The band gaps of crystals of space group P3m1

We calculated the band gaps of 8 crystals of space group P3m1 with HSEsol, using VASP, and collect the results here. The structures used here come from an earlier relaxation with PBEsol. Note that the mean atomic mass comes from the formula alone, not from the calculations.

```
crystal     mean atomic mass (u)  band gap (eV)
YScO3                       36.4            5.3
TiSi2SnO8                   29.2            5.2
YGaN2                       46.7            2.0
Al3SbAs2                    58.8            1.3
AlBAs2                      46.9            0.8
ZnHgTeSe                   118.1            0.5
CoHg5O6                     96.5            0.0
MgCd3Sn2O6                  57.9            0.0
```

The mean atomic mass and the band gap tend to move in opposite directions, so a higher mean atomic mass usually comes with a smaller band gap. The trend does not hold for ZnHgTeSe and MgCd3Sn2O6. With 118.1 u against 57.9 u, ZnHgTeSe has the higher mean atomic mass, and still its band gap, at 0.5 eV, is larger than that of MgCd3Sn2O6, at 0.0 eV.